# Calculated density, bulk modulus and formation energy of crystals that contain aluminium

We calculate the density, bulk modulus and formation energy of 14 crystals that contain aluminium with PBEsol, using VASP, and collect the results in the table below.

```
crystal             density (g/cm³)  bulk modulus (GPa)  formation energy (eV/atom)
Al5Cd2 (I4/mmm)                4.77                72.2                      0.0809
Al6Sb5As (P-62m)               5.26                68.8                     -0.0276
Al2GaInSb4 (Cm)                4.96                50.5                     -0.0948
Al2GaInSb4 (Pmm2)              4.96                50.5                     -0.0951
Al4Sb3P (R3m)                  3.88                58.7                     -0.1661
Al3GaSb2As2 (Amm2)             4.36                61.0                     -0.2233
AlIn2As3 (I-4m2)               5.06                60.7                     -0.2633
YVAl6 (I4mm)                   3.74                95.7                     -0.2751
Al2CuPt (P-6m2)                9.13               147.4                     -0.4402
Al6As5P (P3m1)                 3.49                74.6                     -0.4530
Al2InNi3 (P-3m1)               7.40               154.6                     -0.4557
Al6As5P (Cm)                   3.49                74.6                     -0.4558
Al2InB3N6 (P31m)               4.44               227.3                     -0.6916
Al2InN3 (I-4m2)                4.87               177.6                     -0.9553
```

The formation energy is highest for Al5Cd2, at 0.0809 eV/atom, and lowest for Al2InN3, at -0.9553 eV/atom. As the bulk modulus rises, the formation energy tends to fall. Al5Cd2 does not fit this tendency: its bulk modulus is higher than that of Al4Sb3P (72.2 GPa against 58.7 GPa), yet its formation energy is higher, 0.0809 eV/atom against -0.1661 eV/atom. Compare Al2CuPt and Al6As5P (Cm) as well. Of the two, Al2CuPt shows the higher bulk modulus, 147.4 GPa against 74.6 GPa, and still its formation energy of -0.4402 eV/atom is higher than the -0.4558 eV/atom of Al6As5P (Cm). The 5 crystals that contain antimony have a mean formation energy of -0.1214 eV/atom. The others average -0.4343 eV/atom.